Results for crystals of space group P3m1: density, minimum optical phonon frequency and maximum zone-centre phonon frequency without LO shift

For 8 crystals of space group P3m1, the table gives the density, minimum optical phonon frequency and maximum zone-centre phonon frequency without LO shift as we calculate them with PET-OMat-S, using UPET.

```
crystal      density (g/cm³)  min. optical phonon at Γ (cm⁻¹)  max. phonon at Γ, no LO shift (cm⁻¹)
MnMoH                   8.75                              153                                   924
MgCdNF                  4.41                               70                                   549
Zr3Hf2NbN6              9.49                               61                                   633
Ta3Nb5N8               10.52                               58                                   649
ZrNb3Mo2C3              7.84                               46                                   625
La2AsN                  5.17                               40                                   409
Si2Ge3Pb                5.26                               36                                   366
Mg4SiSn3As8             4.05                               17                                   388
```

- The minimum optical phonon frequency is highest for MnMoH, at 153 cm⁻¹, and lowest for Mg4SiSn3As8, at 17 cm⁻¹.
- Crystals with a higher maximum zone-centre phonon frequency without LO shift mostly have a higher minimum optical phonon frequency as well.
- Ta3Nb5N8 and MgCdNF go against this tendency. The maximum zone-centre phonon frequency without LO shift of Ta3Nb5N8 is higher (649 cm⁻¹ against 549 cm⁻¹), yet its minimum optical phonon frequency is lower (58 cm⁻¹ against 70 cm⁻¹).